This entry gives density of states near the Fermi level and distance to the site's neighbours for 9 point defects in crystals that contain nitrogen. The values come from PBEsol calculations in VASP 6.6.1.

| crystal | crystal structure | defect | DOS within 0.4 eV of the Fermi level (states/eV per atom) | mean distance to neighbours (Å) |
|---|---|---|---|---|
| NbN | WC type | Ti-doped, cell of 36 atoms | 0.19 | 2.20 |
| Hf4CN3 | Cmmm | 25% Zr | 0.26 | 2.29 |
| NbW2CN2 | Cm | 25% Ta | 0.28 | 2.20 |
| Ta2NbVN4 | P3m1 | 25% W | 0.31 | 2.15 |
| ZrHfN2 | R-3m | Mo-doped, cell of 28 atoms | 0.33 | 2.29 |
| ZrHfTiN3 | P3m1 | W-doped, cell of 24 atoms | 0.36 | 2.23 |
| TaNbCN | P3m1 | 25% Zr | 0.39 | 2.26 |
| TiNb2MoN4 | P-3m1 | 25% C | 0.46 | 2.20 |
| FeN | I-4m2 | 25% Se, +2.4% biaxial strain in the (001) plane | 0.86 | 2.24 |

The highest density of states near the Fermi level is that of FeN with 25% Se, at 0.86 states/eV per atom. The lowest density of states near the Fermi level is that of Ti-doped NbN, at 0.19 states/eV per atom. There is no clear link between density of states near the Fermi level and distance to the site's neighbours here.